# Crystals of space group R-3m: maximum zone-centre phonon frequency without LO shift and formation energy

We calculated the maximum zone-centre phonon frequency without LO shift and formation energy of 10 crystals of space group R-3m with PET-OMat-S, using UPET 0.3.1, and collect the values below.

| crystal | max. phonon at Γ, no LO shift (cm⁻¹) | formation energy (eV/atom) |
|---|---|---|
| LaScH4 | 1193.5 | -0.59 |
| Al2Cu3Ir3 | 317.7 | -0.14 |
| CoPdSi2Ge2 | 316.6 | -0.25 |
| MnAl2CoPt4 | 260.6 | -0.58 |
| GaTlFe2Co4 | 259.5 | 0.08 |
| ZnSnS2 | 241.7 | -0.42 |
| K3NaCuCl6 | 204.1 | -1.64 |
| Cs4NbBiI12 | 185.6 | -1.10 |
| ZnCd3Se4 | 159.2 | -0.45 |
| Zr2Ta3 | 156.2 | 0.13 |

In these data, the maximum zone-centre phonon frequency without LO shift does not follow the formation energy in any clear way. It remains open from these calculations whether all of the crystals can be made, since some exist only on paper.